**Computed values of formation energy, effective electron mass and effective hole mass for crystals of four elements**

Calculations with MS-PBEl in VASP were carried out for 9 crystals of four elements. The table gives the resulting formation energy, effective electron mass and effective hole mass.

| crystal | structure | formation energy (eV/atom) | electron mass (mₑ) | hole mass (mₑ) |
|---|---|---|---|---|
| Sc2TaNbO8 | Immm | -3.05 | 1.0 | 2.14 |
| SrMnTeO6 | P312 | -1.88 | 1.0 | 2.93 |
| CaAlAsO | P6_3mc | -1.88 | 0.3 | 0.34 |
| Sr2LiAuO4 | P4/mmm | -1.87 | 1.0 | 1.41 |
| SrMoTeO6 | P312 | -1.85 | 2.2 | 1.50 |
| NaSr2AuO4 | P4/mmm | -1.79 | 0.7 | 1.42 |
| CaGaAsO | P6_3mc | -1.61 | 0.1 | 0.21 |
| Sr2AgAuO4 | C2/m | -1.49 | 1.2 | 0.82 |
| CaInAsO | P6_3mc | -1.42 | 0.1 | 0.21 |

The effective hole mass and the formation energy tend to move in opposite directions: where the effective hole mass is larger, the formation energy is mostly lower. The tendency does not hold for NaSr2AuO4 and CaAlAsO. Although the effective hole mass of NaSr2AuO4 is larger (1.42 mₑ, compared with 0.34 mₑ), its formation energy of -1.79 eV/atom is higher than the -1.88 eV/atom of CaAlAsO. Of the crystals in the table, CaInAsO has the highest formation energy (-1.42 eV/atom) and Sc2TaNbO8 the lowest (-3.05 eV/atom). The calculations say nothing about whether all of these crystals can be made. Some of them have not been made and exist only as proposals.